The table lists 7 point defects in crystals that contain selenium with their maximum shift of a host atom and outward shift of the neighbours. All values were calculated with PET-OMat-S+D3(BJ) in UPET 0.3.1.

```
crystal      crystal structure                                                       defect  max. shift of a host atom (Å)  mean outward shift of neighbours (Å)
GaInSe2                  P-6m2                          Se-on-Ga antisite, cell of 32 atoms                            0.7                                 0.151
Ga2In2TeSe3               P3m1  In-on-Ga antisite (next to 1 In and 3 Se), cell of 32 atoms                            0.2                                 0.128
Sb2TeSe2                   R3m            Sb-on-Se antisite (3-fold site), cell of 35 atoms                            0.1                                -0.032
Se5S                        C2                           Se-on-S antisite, cell of 36 atoms                            0.1                                 0.069
WSe2                  P6_3/mmc                                 Se vacancy, cell of 23 atoms                            0.1                                -0.060
W3MoTe2Se6                P3m1            Se-on-Te antisite (site 1 of 2), cell of 36 atoms                            0.0                                -0.040
WMoSeS3                   P3m1                           W-on-Mo antisite, cell of 24 atoms                            0.0                                 0.003
```

The outward shift of the neighbours ranges from -0.060 Å for the Se vacancy in WSe2 to 0.151 Å for the Se-on-Ga antisite in GaInSe2. The outward shift of the neighbours and the maximum shift of a host atom tend to rise together. Where the outward shift of the neighbours is larger, the maximum shift of a host atom is mostly larger too.

The W-on-Mo antisite in WMoSeS3 and the Se vacancy in WSe2 form an exception. The outward shift of the neighbours of the W-on-Mo antisite in WMoSeS3 is 0.003 Å, against -0.060 Å for the Se vacancy in WSe2. The maximum shift of a host atom of the W-on-Mo antisite in WMoSeS3 is 0.0 Å, which is smaller than the 0.1 Å of the Se vacancy in WSe2. The 3 crystals that contain tungsten have a mean outward shift of the neighbours of -0.032 Å. The other crystals have a mean of 0.079 Å.